We report here the elastic constant C13 and Poisson's ratio of 11 crystals of space group P4/mmm that contain ruthenium, as calculated at the PBEsol level in the unnamed plane-wave code.

```json
[
  {"crystal": "Ti2Al5Ru", "C13 (GPa)": 98.29, "Poisson's ratio": 0.2840},
  {"crystal": "SrCaRu2O6", "C13 (GPa)": 112.52, "Poisson's ratio": 0.3293},
  {"crystal": "Al5RuW2", "C13 (GPa)": 119.12, "Poisson's ratio": 0.3105},
  {"crystal": "Ti5Ru4W", "C13 (GPa)": 134.37, "Poisson's ratio": 0.2966},
  {"crystal": "TiAl2Ru3", "C13 (GPa)": 152.36, "Poisson's ratio": 0.2906},
  {"crystal": "Al2PtRu", "C13 (GPa)": 162.65, "Poisson's ratio": 0.2791},
  {"crystal": "AlGaRu2", "C13 (GPa)": 169.46, "Poisson's ratio": 0.2872},
  {"crystal": "Ti2TaRu3", "C13 (GPa)": 182.99, "Poisson's ratio": 0.3183},
  {"crystal": "ZnNiRu2", "C13 (GPa)": 210.16, "Poisson's ratio": 0.3931},
  {"crystal": "IrRu", "C13 (GPa)": 242.22, "Poisson's ratio": 0.2269},
  {"crystal": "RuMo", "C13 (GPa)": 244.25, "Poisson's ratio": 0.3090}
]
```

The highest Poisson's ratio in the table is that of ZnNiRu2 (0.3931), and the lowest is that of IrRu (0.2269). No clear relationship between the Poisson's ratio and the elastic constant C13 is apparent in this table. Although their Poisson's ratios are nearly equal, at 0.2840 for Ti2Al5Ru and 0.2872 for AlGaRu2, the two crystals differ markedly in elastic constant C13: 98.29 GPa against 169.46 GPa.